Results for crystals of space group P3m1: elastic constant C33, shear modulus and elastic constant C11

In this round I calculated elastic constant C33, shear modulus and elastic constant C11 for 13 crystals of space group P3m1 using LAMMPS with Stillinger-Weber, and I list the values here.

```
crystal,C33 (GPa),shear modulus (GPa),C11 (GPa)
Hg3Te2Se,70.14,15.5,67.94
Hg3Te2S,76.10,16.1,71.83
Hg4TeSe2S,82.27,17.2,72.56
Cd2HgTe2S,84.50,21.4,76.79
ZnCd2Te3,73.60,20.1,79.93
Cd3HgTeSe3,90.61,24.3,80.98
Cd8TeSe4S3,104.16,32.6,99.93
Cd5HgSe3S3,108.72,33.1,104.21
Cd6TeS5,112.20,35.9,109.30
Zn5CdSe6,98.70,28.7,109.33
Zn6Hg2SeS7,130.04,27.8,123.01
ZnCd2HgS4,127.50,35.3,124.48
Zn5Hg3S8,127.79,27.6,130.30
```

- As far as I can see, the elastic constant C11 tends to follow the elastic constant C33: where the elastic constant C33 is higher, the elastic constant C11 is usually higher too.
- I note an exception in Hg4TeSe2S compared with ZnCd2Te3: its elastic constant C33 is higher (82.27 GPa versus 73.60 GPa), while its elastic constant C11 is lower (72.56 GPa versus 79.93 GPa).
- Averaged over the 8 crystals that contain tellurium, the elastic constant C33 is 86.70 GPa. For the rest it is 118.55 GPa.
- The elastic constant C33 ranges from 70.14 GPa for Hg3Te2Se to 130.04 GPa for Zn6Hg2SeS7.